A computational survey of volume per atom, formation energy and minimum direct gap in crystals of space group Cm

For 19 crystals of space group Cm, the volume per atom, formation energy and minimum direct gap given below were computed with VASP at the PBEsol level. The mean atomic mass requires no calculation and is obtained from the chemical formula.

| crystal | mean atomic mass (u) | volume per atom (Å³) | formation energy (eV/atom) | minimum direct gap (eV) |
|---|---|---|---|---|
| Sc4HfSi2GeO14 | 32.3 | 12.4 | -3.159 | 4.50 |
| Sc3Al4GaN8 | 26.5 | 11.8 | -1.428 | 3.20 |
| ZrGe3O8 | 36.4 | 11.5 | -2.107 | 2.87 |
| Ca4TeSe3 | 65.6 | 36.4 | -1.620 | 2.51 |
| Al4InBN6 | 26.5 | 10.4 | -1.039 | 2.36 |
| Ga4P3F3 | 42.9 | 17.0 | -1.205 | 1.92 |
| YAs3O8 | 36.8 | 11.0 | -1.661 | 1.88 |
| Zn6Cd2SeS7 | 57.5 | 20.9 | -0.723 | 1.41 |
| YInN2 | 57.9 | 13.4 | -0.881 | 1.33 |
| Ga4AsP3 | 55.8 | 20.7 | -0.377 | 1.33 |
| Cd5PbSe3S3 | 91.9 | 27.7 | -0.524 | 1.18 |
| CdPb4SeS4 | 114.8 | 25.0 | -0.530 | 0.75 |
| Zn2CdTe2S | 88.4 | 26.6 | -0.471 | 0.67 |
| Y2AlIn3N6 | 52.8 | 12.6 | -0.688 | 0.62 |
| Ta2Nb4S15 | 57.8 | 22.4 | -0.739 | 0.50 |
| Cu2HgSiTeSeS2 | 78.3 | 21.7 | -0.282 | 0.34 |
| Ge2Bi2Te5 | 133.5 | 31.3 | -0.097 | 0.33 |
| Ge6TeSe5 | 79.9 | 22.7 | -0.210 | 0.33 |
| Ge2Bi2Te3Se2 | 122.7 | 29.4 | -0.155 | 0.27 |

The largest volume per atom in the table, 36.4 Å³, belongs to Ca4TeSe3, and the smallest, 10.4 Å³, to Al4InBN6. A larger volume per atom is, for the most part, accompanied by a higher mean atomic mass. This tendency is not without exceptions. Although Ca4TeSe3 has the larger volume per atom (36.4 Å³ against 25.0 Å³ for CdPb4SeS4), its mean atomic mass of 65.6 u is lower than that of CdPb4SeS4, 114.8 u.